## A comparison of Poisson's ratio, elastic constant C13, elastic constant C11 and birefringence in crystals that contain lithium

This section looks at 7 crystals that contain lithium. For each of them, the Poisson's ratio, elastic constant C13, elastic constant C11 and birefringence were calculated with r2SCAN, using the unnamed code.

```
crystal    structure  Poisson's ratio  C13 (GPa)  C11 (GPa)  birefringence, extraordinary less ordinary index
Li2TaNbO6         R3           0.2384      76.38     222.56                                           −0.0192
LiTaO3           R3c           0.2181      85.03     241.70                                            0.0095
NaLiTe        P4/nmm           0.2366      15.54      54.10                                           −0.0359
LiNbO3           R-3           0.3041      19.30     225.43                                           −0.3878
Li2TaNbO6        R-3           0.2193     107.15     282.60                                            0.0922
LiNbO3           R3c           0.2595      68.92     206.76                                           −0.0579
NaLiNb2O6         R3           0.2943      25.94     218.47                                           −0.0756
```

- The highest birefringence is found for Li2TaNbO6 (R-3) and the lowest for LiNbO3 (R-3), with values of 0.0922 and -0.3878.
- In most cases, a crystal with a higher Poisson's ratio has a lower birefringence.
- Li2TaNbO6 (R3) departs from this tendency: its Poisson's ratio is higher than that of NaLiTe (0.2384 against 0.2366), yet its birefringence is higher (-0.0192 against -0.0359).
- Taking only the 3 crystals that contain tantalum, the mean birefringence comes out as 0.0275, compared with -0.1393 for the remaining ones.